### Crystals that contain cadmium and their formation energy, density and minimum optical phonon frequency

The table lists the formation energy, density and minimum optical phonon frequency of 8 crystals that contain cadmium, as calculated with PET-OMat-S in UPET.

| crystal | formation energy (eV/atom) | density (g/cm³) | min. optical phonon at Γ (cm⁻¹) |
|---|---|---|---|
| Al9CdCoMo (P-6m2) | -0.0807 | 4.215 | -63.49 |
| Cd2Hg2Te3Se (P3m1) | -0.3084 | 6.429 | 20.20 |
| CdNi2Au2Ge (P-6m2) | 0.0178 | 12.424 | -75.48 |
| Ta3Cd2 (P4/mbm) | 0.6660 | 13.194 | -53.34 |
| ZnCdTe2 (P-4m2) | -0.4598 | 5.476 | 43.55 |
| Zn3CdS4 (P3m1) | -0.7530 | 4.196 | 44.44 |
| Cd2PbTe3 (P3m1) | -0.3718 | 5.619 | 13.51 |
| Na2Cd3Te4 (P-43m) | -0.5829 | 4.630 | 34.14 |

With 13.194 g/cm³, the density of Ta3Cd2 is the highest in the table. That of Zn3CdS4, 4.196 g/cm³, is the lowest. As a rule, crystals whose density is higher also have a higher formation energy. An exception is formed by ZnCdTe2 and Al9CdCoMo: ZnCdTe2 has the higher density (5.476 g/cm³ against 4.215 g/cm³), yet its formation energy is lower (-0.4598 eV/atom against -0.0807 eV/atom). Nearly equal density (4.215 g/cm³ for Al9CdCoMo, 4.196 g/cm³ for Zn3CdS4) does not imply similar formation energy here, as the values of -0.0807 eV/atom and -0.7530 eV/atom show.

Imaginary phonon frequencies are listed in the table as negative values. Their presence shows that the structure is not stable in the given form. Some of these crystals exist only on paper, and calculations of this kind do not reveal whether all of them can be made.